Maximum zone-centre phonon frequency without LO shift, Debye temperature, entropy at 298 K and elastic constant C11, crystals of three elements

16 crystals of three elements. Columns: maximum zone-centre phonon frequency without LO shift, Debye temperature, entropy at 298 K and elastic constant C11. Values calculated with PET-OMAD-S, run in UPET 0.3.1.

| crystal | structure | max. phonon at Γ, no LO shift (cm⁻¹) | elastic Debye temperature (K) | entropy at 298 K (J/(K·mol of atoms)) | C11 (GPa) |
|---|---|---|---|---|---|
| ZrGeO4 | I4_1/a | 760.35 | 586.7 | 16 | 396.25 |
| Co4Si3Ge | R3 | 420.83 | 570.3 | 22 | 359.76 |
| YGaN2 | P-4m2 | 590.97 | 327.5 | 21 | 240.56 |
| GaCuO2 | R-3m | 696.27 | 448.2 | 22 | 234.81 |
| NaInO2 | R-3m | 465.45 | 452.2 | 22 | 216.24 |
| Ti2AlRu | P4/mmm | 327.55 | 386.1 | 28 | 180.54 |
| AlGa3P4 | R3m | 439.00 | 420.5 | 25 | 147.51 |
| ZnBeS2 | R3m | 577.52 | 463.8 | 22 | 145.57 |
| In4AsP3 | R3m | 323.69 | 274.0 | 34 | 109.52 |
| LiAg2Si | Heusler | 354.72 | 290.8 | 35 | 103.33 |
| GaIn3P4 | P-43m | 326.24 | 302.9 | 31 | 95.56 |
| InAlSb2 | R3m | 305.49 | 232.6 | 38 | 84.09 |
| KCu2Se2 | I4/mmm | 198.70 | 216.4 | 41 | 72.73 |
| Ge2SnPb | P-4m2 | 210.46 | 174.7 | 45 | 72.17 |
| Zn4Te3Se | P-43m | 190.34 | 229.0 | 40 | 71.78 |
| K2IBr | P4/mmm | 128.14 | 143.3 | 53 | 21.21 |

Range of Debye temperature: from 143.3 K for K2IBr to 586.7 K for ZrGeO4. Where the entropy at 298 K is higher, the Debye temperature is mostly lower. Co4Si3Ge and YGaN2 go against the trend. Entropy at 298 K: 22 J/(K·mol of atoms) and 21 J/(K·mol of atoms). Debye temperature: 570.3 K and 327.5 K, so the Debye temperature of Co4Si3Ge is higher. The 3 crystals that contain oxygen average 495.7 K in Debye temperature. The others average 310.1 K.